This table contains 7 sheets that contain arsenic with their effective electron mass, minimum direct gap and energy above the bulk, calculated with PBE+D3(BJ) in VASP 6.6.1.

```
crystal	form	electron mass (mₑ)	minimum direct gap (eV)	energy above the bulk (J/m²)
GaB3AsN3	single layer	0.63	0.733	0.4
SbAsI6	2 layers	0.35	2.037	0.2
As2Te3	single layer	0.10	0.860	0.6
Si3As2O9	2 layers	4.85	5.188	0.5
AuAsP2Se7	single layer	0.25	0.789	0.3
ZrAsBr	2 layers	1.42	1.085	0.4
BiAsTeSe2	2 layers	0.09	0.584	0.4
```

The largest value of effective electron mass belongs to Si3As2O9 (4.85 mₑ), the smallest to BiAsTeSe2 (0.09 mₑ). In most cases, the larger the effective electron mass, the larger the minimum direct gap. One exception: effective electron mass is 0.63 mₑ for GaB3AsN3 and 0.10 mₑ for As2Te3, while minimum direct gap is 0.733 eV for GaB3AsN3 and 0.860 eV for As2Te3, so the minimum direct gap of GaB3AsN3 is smaller despite its larger effective electron mass.